The following table holds Sommerfeld coefficient and quasiparticle mass enhancement of 12 crystals of two elements, as computed with PBEsol+DMFT in w2dynamics 1.1.5 on the bands of Quantum ESPRESSO 7.5. The structures come from an earlier relaxation with r2SCAN+rVV10, a different method from the one used here. The DMFT results are for the paramagnetic state at 600 K. The mean atomic mass follows from the formula of each crystal and is no output of the calculations.

```
crystal,mean atomic mass (u),Sommerfeld coefficient γ (mJ/(K²·mol of atoms)),mass enhancement
RuSe4 (C2/m),83,0.6,1.1
MoS2 (R-3m),53,1.1,1.1
NiSe2 (CdI2 type),72,1.1,1.1
MoTe2 (CdI2 type),117,1.0,1.2
NiO2 (I4_1/amd),30,0.4,1.2
NiSe2 (Pa-3),72,2.4,1.4
NiSe2 (Pbca),72,2.4,1.4
VS2 (P6_3/mmc),38,4.0,1.5
NiO2 (fluorite),30,2.7,1.6
VTe2 (P6_3/mmc),102,7.1,1.8
VTe2 (P6_3mc),102,5.7,2.0
VTe2 (CdI2 type),102,6.3,2.1
```

Among these crystals, 4 contain vanadium. Their quasiparticle mass enhancement averages 1.9, while the rest average 1.3. The table shows the quasiparticle mass enhancement mostly following the Sommerfeld coefficient: larger Sommerfeld coefficient, larger quasiparticle mass enhancement. Compare MoS2 with NiO2 (I4_1/amd): the Sommerfeld coefficient of MoS2 is larger (1.1 mJ/(K²·mol of atoms) against 0.4 mJ/(K²·mol of atoms)), and still its quasiparticle mass enhancement is smaller, at 1.1 against 1.2.